# The density of states near the Fermi level and distance to the site's neighbours of point defects in crystals that contain sulfur

The table below holds the density of states near the Fermi level and distance to the site's neighbours of 14 point defects in crystals that contain sulfur, obtained from r2SCAN+D3(BJ) calculations performed in VASP 6.6.1.

```
crystal     crystal structure                      defect  DOS within 0.4 eV of the Fermi level (states/eV per atom)  mean distance to neighbours (Å)
HfNbS4                  P-3m1                       25% N                                                       0.56                             2.07
PdPtTeS                   R3m   P-doped, cell of 28 atoms                                                       0.44                             2.32
ReWMo2S8                 Pmm2                     6.25% P                                                       0.25                             2.43
TiMoS4                  P-6m2                    11.1% Nb                                                       0.27                             2.43
TaMoSe2S2               P-6m2   P-doped, cell of 24 atoms                                                       0.40                             2.45
Cu2TeS                   P4mm                      25% Br                                                       0.53                             2.53
TaMoS4                  P-6m2  As-doped, cell of 24 atoms                                                       0.48                             2.53
HfTi4Se5S5               P3m1                      20% As                                                       0.28                             2.59
TiSnSe3S                   Pm                    16.7% As                                                       0.27                             2.64
HfWS4                   P-6m2                       25% P                                                       0.24                             2.70
TaMoSeS3                 P3m1   I-doped, cell of 24 atoms                                                       0.22                             2.83
TaWSeS3                  P3m1                    5.56% Sb                                                       0.34                             2.89
NbMo3Se4S4                 Pm                      25% Sb                                                       0.24                             2.90
Sb2Te2S                  C2/m                    8.33% Bi                                                       0.11                             2.99
```

In most cases, the density of states near the Fermi level is lower where the distance to the site's neighbours is larger. TaWSeS3 with 5.56% Sb departs from this trend: its distance to the site's neighbours of 2.89 Å exceeds the 2.43 Å of ReWMo2S8 with 6.25% P, yet its density of states near the Fermi level of 0.34 states/eV per atom is higher than the 0.25 states/eV per atom of ReWMo2S8 with 6.25% P. The distance to the site's neighbours spans from 2.07 Å for HfNbS4 with 25% N to 2.99 Å for Sb2Te2S with 8.33% Bi.